## Calculated work function and maximum atomic spin moment of films with (110) faces

For 7 films with (110) faces, the table gives work function and maximum atomic spin moment as calculated with rev-vdW-DF2 in VASP 6.6.1. The crystal structures were relaxed beforehand with another method, PBEsol.

| crystal | crystal structure | film | work function (eV) | max. spin moment of an atom (μB) |
|---|---|---|---|---|
| HfCo(110) | CsCl type | 11.0 Å | 4.165 | 0.0 |
| Al2CoCu(110) | P4/mmm | 8.0 Å | 4.877 | 0.2 |
| NiRh2(110) | – | 8 Å, Ni at the surface | 4.872 | 0.6 |
| NiPt(110) | P4/mmm | 17.1 Å | 5.589 | 0.7 |
| Mn2Fe5Si7(110) | – | 14 Å, Mn at the surface | 5.012 | 1.3 |
| MnFeNiPt(110) | P4mm | 11.4 Å | 4.906 | 3.9 |
| RaMo2(110) | – | 11 Å, Mo at the surface | 3.959 | 4.0 |

No clear link between the maximum atomic spin moment and the work function can be seen here. A mean work function of 5.122 eV belongs to the 3 crystals that contain nickel. For the remaining crystals it is 4.503 eV.